### Calculated values of net spin moment per atom, Fermi velocity and formation energy for a set of crystals of space group C2/m

This table collects 6 crystals of space group C2/m. Their net spin moment per atom, Fermi velocity and formation energy were calculated with GPAW at the PBEsol level.

| crystal | net moment per atom (μB) | mean Fermi velocity (×10⁵ m/s) | formation energy (eV/atom) |
|---|---|---|---|
| Fe2PdPt | 1.579 | 3.541 | -0.0322 |
| Co2NiPt | 1.100 | 3.023 | -0.0152 |
| Mn2PdPt | 2.018 | 3.389 | 0.0379 |
| Co2PtIr | 1.002 | 3.136 | 0.0453 |
| CoPd | 1.100 | 2.778 | 0.0679 |
| CoRh | 0.856 | 2.726 | 0.0800 |

- There is a general trend in the table for the Fermi velocity to be higher where the net spin moment per atom is larger.
- One exception is CoPd. Its net spin moment per atom is larger than that of Co2PtIr (1.100 μB against 1.002 μB), yet its Fermi velocity is lower (2.778 ×10⁵ m/s against 3.136 ×10⁵ m/s).
- The 3 crystals that contain palladium have a mean net spin moment per atom of 1.566 μB. The others average 0.986 μB.
- If you sort by net spin moment per atom, Mn2PdPt comes out on top with 2.018 μB, while CoRh sits at the bottom with 0.856 μB.